**Crystals of space group P-6m2: density and mean nearest-neighbour distance**

Using VASP 6.6.1 with PW91, we computed the density and mean nearest-neighbour distance of 7 crystals of space group P-6m2. The table summarizes the results.

<table>
<tr><th>crystal</th><th>density (g/cm³)</th><th>mean nearest-neighbour distance (Å)</th></tr>
<tr><td>Mn6PtIr</td><td>12.583</td><td>2.429</td></tr>
<tr><td>Mn6AuIr</td><td>12.374</td><td>2.425</td></tr>
<tr><td>MgAg4Ge</td><td>8.048</td><td>2.742</td></tr>
<tr><td>Ni4SiGe</td><td>8.042</td><td>2.357</td></tr>
<tr><td>YHSe</td><td>5.600</td><td>2.465</td></tr>
<tr><td>AlGaIn2Se6</td><td>5.223</td><td>2.605</td></tr>
<tr><td>Na2MnZnO4</td><td>3.675</td><td>1.965</td></tr>
</table>

In this table, density and mean nearest-neighbour distance show no clear relation. In this set, the density is highest for Mn6PtIr (12.583 g/cm³) and lowest for Na2MnZnO4 (3.675 g/cm³).